**Calculated work function and mean nearest-neighbour distance of films with (11-20) faces**

All work function and mean nearest-neighbour distance values for the 13 films with (11-20) faces below were calculated in VASP at the PBE level.

\begin{tabular}{lrrrr}
\hline
crystal & crystal structure & film & work function (eV) & mean nearest-neighbour distance (Å) \\
\hline
TaAl(11-20) & WC type & 5.9 Å & 3.837 & 2.750 \\
Ta3Nb2C5(11-20) & – & 8 Å, Nb at the surface & 3.719 & 2.155 \\
Be(11-20) & hcp & 13.6 Å & 3.884 & 2.175 \\
SrAu2(11-20) & P6/mmm & 7.2 Å & 3.499 & 2.931 \\
ZnInNiSb(11-20) & P3m1 & 8.5 Å & 4.382 & 2.552 \\
Al5Ni2(11-20) & R-3m & 5.7 Å & 4.266 & 2.438 \\
SrPtAs(11-20) & P6\_3/mmc & 6.5 Å & 3.612 & 2.693 \\
Ti5S3O2(11-20) & – & 8 Å, O at the surface & 3.012 & 2.246 \\
MgAl(11-20) & R-3m & 9.1 Å & 3.510 & 2.887 \\
Mg2Al3In(11-20) & – & 9 Å, In at the surface & 3.976 & 2.873 \\
PdRuSi4(11-20) & R-3m & 6.0 Å & 4.640 & 2.418 \\
Cd2AgAuSb2(11-20) & R3m & 7.1 Å & 4.476 & 2.806 \\
CaAl2InAs(11-20) & P3m1 & 6.6 Å & 3.738 & 2.734 \\
\hline
\end{tabular}

No consistent pattern links the mean nearest-neighbour distance to the work function among the crystals listed. Among the entries, PdRuSi4(11-20) has the largest work function at 4.640 eV, while Ti5S3O2(11-20) has the smallest, at 3.012 eV.